**Point defects in crystals that contain copper: defect formation energy, maximum shift of a host atom and outward shift of the neighbours**

Here are 9 point defects in crystals that contain copper, each with its defect formation energy, maximum shift of a host atom and outward shift of the neighbours. The numbers come from calculations with PBEsol, run in VASP 6.6.1.

| crystal | crystal structure | defect | defect formation energy (eV) | max. shift of a host atom (Å) | mean outward shift of neighbours (Å) |
|---|---|---|---|---|---|
| MgCu4Sn | F-43m | Sn-on-Cu antisite, cell of 24 atoms | 1.426 | 0.2 | 0.069 |
| CuPd3 | I4/mmm | Pd-on-Cu antisite, cell of 32 atoms | 0.075 | 0.0 | 0.028 |
| Ni4CuAgSn2 | R-3m | Ni-on-Cu antisite, cell of 32 atoms | 0.063 | 0.0 | 0.009 |
| Al2CuRu | Cmmm | Ru-on-Cu antisite (next to 8 Al, 3 Cu and 3 Ru), cell of 32 atoms | -0.788 | 0.1 | -0.021 |
| NiCu7 | Fm-3m | Cu vacancy (next to 12 Cu), cell of 31 atoms | 1.214 | 0.0 | -0.031 |
| Cu8Sb3As | P4mm | Cu vacancy (site 3 of 6), cell of 23 atoms | 0.193 | 0.1 | -0.037 |
| Cu2ZnSnS4 | I-4 | Cu vacancy (site 2 of 2), cell of 31 atoms | 0.851 | 0.1 | -0.074 |
| CuH | wurtzite | Cu vacancy, cell of 47 atoms | 0.159 | 0.3 | -0.110 |
| NiCuSi | half-Heusler | Cu vacancy, cell of 23 atoms | -0.649 | 0.9 | -0.679 |

Knowing the defect formation energy of a crystal here says little about its outward shift of the neighbours. The defect formation energy is highest for the Sn-on-Cu antisite in MgCu4Sn (1.426 eV) and lowest for the Ru-on-Cu antisite in Al2CuRu (-0.788 eV). The mean defect formation energy comes to 0.780 eV for the 3 crystals that contain tin. It comes to 0.034 eV for all the others. Each defect is neutral. Its energy counts atoms as exchanged with the pure elements.